Calculations with PBEsol in VASP 6.6.1 gave the maximum gap near the Fermi level, distance to the site's neighbours and change in volume per atom shown here. The set covers 15 silicon-doped crystals.

\begin{tabular}{lrrrrr}
\hline
crystal & crystal structure & defect & max. gap near the Fermi level (eV) & mean distance to neighbours (Å) & change in volume (\%) \\
\hline
Al2B3P5 & Cm & Si-doped, cell of 30 atoms & 0.4 & 2.26 & 2.6 \\
AlGaIn2As4 & P-42m & Si-doped, cell of 32 atoms & 0.2 & 2.41 & -0.9 \\
KBe2BO3F2 & R32 & Si-doped, cell of 36 atoms & 2.6 & 1.64 & 3.2 \\
AlInAsP & P3m1 & Si-doped, cell of 36 atoms & 0.2 & 2.40 & 0.1 \\
CdGeO3 & R-3c & Si-doped, cell of 40 atoms & 1.2 & 1.84 & -1.4 \\
AlGa3In2N6 & Cm & Si-doped, cell of 24 atoms & 1.4 & 1.78 & -3.4 \\
LaYAl2O6 & R32 & Si-doped, cell of 40 atoms & 4.4 & 1.80 & -0.8 \\
GaAlN2 & Pmn2\_1 & Si-doped, cell of 32 atoms & 3.0 & 1.78 & 0.0 \\
Ga2AsP & P-4m2 & Si-doped, cell of 32 atoms & 1.0 & 2.38 & 0.5 \\
AlInS3 & R-3 & Si-doped, cell of 30 atoms & 1.0 & 2.37 & 0.1 \\
ZnCu2GeS4 & I-42m & Si-doped, cell of 40 atoms & 0.6 & 2.16 & -0.7 \\
Al3SbAs2 & P3m1 & Si-doped, cell of 24 atoms & 0.4 & 2.43 & -2.4 \\
Al3Ga2InAs6 & Pm & Si-doped, cell of 24 atoms & 0.4 & 2.44 & 0.1 \\
AlN & P6\_3/mmc & Si-doped, cell of 32 atoms & 2.5 & 1.88 & -0.1 \\
AlInP2 & R3m & Si-doped, cell of 28 atoms & 1.1 & 2.31 & -0.7 \\
\hline
\end{tabular}

Mean maximum gap near the Fermi level: 2.7 eV for the 3 crystals that contain oxygen, 1.0 eV for the others. A larger maximum gap near the Fermi level usually goes with a smaller distance to the site's neighbours in this table. Compare Si-doped Ga2AsP and Si-doped Al2B3P5. Si-doped Ga2AsP has the larger maximum gap near the Fermi level, 1.0 eV against 0.4 eV. Its distance to the site's neighbours, 2.38 Å, is still larger than the 2.26 Å of Si-doped Al2B3P5. Likewise, Si-doped Al3Ga2InAs6 does not follow the tendency when set against Si-doped AlInAsP. Its maximum gap near the Fermi level is 0.4 eV, while Si-doped AlInAsP has 0.2 eV. So Si-doped Al3Ga2InAs6 has the larger maximum gap near the Fermi level. Its distance to the site's neighbours of 2.44 Å is still larger than the 2.40 Å of Si-doped AlInAsP.